The table below lists the distance to the site's neighbours and change in volume per atom of 11 point defects in crystals that contain zinc, calculated with PET-OMAD-S in UPET.

```
crystal      crystal structure                      defect  mean distance to neighbours (Å)  change in volume (%)
ZnCdC2O6                   R-3                    12.5% Ga                           1.7599                   3.1
MgZnO2                    P3m1                     16.7% F                           2.2251                   4.4
Zn2Cd2SeS3                  Cm  Ga-doped, cell of 32 atoms                           2.3260                  −1.0
MgZn4Te2Se3                 Cm                    11.1% As                           2.3898                   0.0
Zn2Ni2SbAs                P4mm  Si-doped, cell of 24 atoms                           2.4208                   0.7
ZnAuP3                    C2/m                    16.7% Al                           2.6261                   0.2
Li2ZnSi3                  P3m1  Al-doped, cell of 24 atoms                           2.6374                   1.2
Zn3Pt3Ge2                   Pm                    8.33% Mg                           2.7063                  −0.2
Sc4Zn2CuIr                R-3m  Ca-doped, cell of 32 atoms                           2.9177                   1.2
Mg3ZnTe2S2                Cmm2  Br-doped, cell of 32 atoms                           2.9277                   2.6
ZnPb                 CsCl type  Ag-doped, cell of 32 atoms                           3.1049                   0.1
```

Of all the crystals in the table, Ag-doped ZnPb has the largest distance to the site's neighbours (3.1049 Å) and ZnCdC2O6 with 12.5% Ga has the smallest distance to the site's neighbours (1.7599 Å). The distance to the site's neighbours and the change in volume per atom appear to vary independently here.